We compute the effective hole mass, formation energy and volume per atom of 11 crystals that contain zinc with r2SCAN, using VASP, and collect the results in the table below. Unlike the other columns, the mean atomic mass is not a calculated result. It follows from the formula alone.

| crystal | mean atomic mass (u) | hole mass (mₑ) | formation energy (eV/atom) | volume per atom (Å³) |
|---|---|---|---|---|
| MgZn3W4N8 (C2/m) | 66.7 | 0.6 | -0.60 | 9.85 |
| Zn4SiGeO8 (P3m1) | 35.0 | 1.3 | -1.91 | 10.96 |
| Zn5Cd3O8 (Pm) | 49.5 | 0.3 | -1.43 | 13.46 |
| Mg2ZnCdSe2S2 (C2/m) | 56.1 | 0.5 | -1.08 | 19.41 |
| Zn3SeS2 (Imm2) | 56.5 | 0.4 | -0.93 | 20.56 |
| ZnSiAs2 (I-42d) | 60.8 | 0.2 | -0.28 | 21.46 |
| Zn7Hg2Te6S3 (Cm) | 95.6 | 0.2 | -0.52 | 26.84 |
| Zn5Te4Se (R3m) | 91.6 | 0.2 | -0.61 | 27.36 |
| Zn7HgTe7Se (Pm) | 101.9 | 0.3 | -0.52 | 28.63 |
| MgZnCd2Hg2Te6 (C2) | 123.4 | 0.2 | -0.51 | 33.89 |
| ZnCd2Hg3Te6 (P1) | 138.1 | 0.1 | -0.37 | 34.20 |

The largest volume per atom belongs to ZnCd2Hg3Te6 (34.20 Å³) and the smallest volume per atom to MgZn3W4N8 (9.85 Å³). A higher mean atomic mass mostly goes with a larger volume per atom in this set. The trend does not hold for MgZn3W4N8 and Mg2ZnCdSe2S2. Although the mean atomic mass of MgZn3W4N8 is higher (66.7 u against 56.1 u), its volume per atom is smaller (9.85 Å³ against 19.41 Å³). We split the table into the 5 crystals that contain tellurium and the others. Their mean volume per atom is 30.18 Å³ and 15.95 Å³, respectively.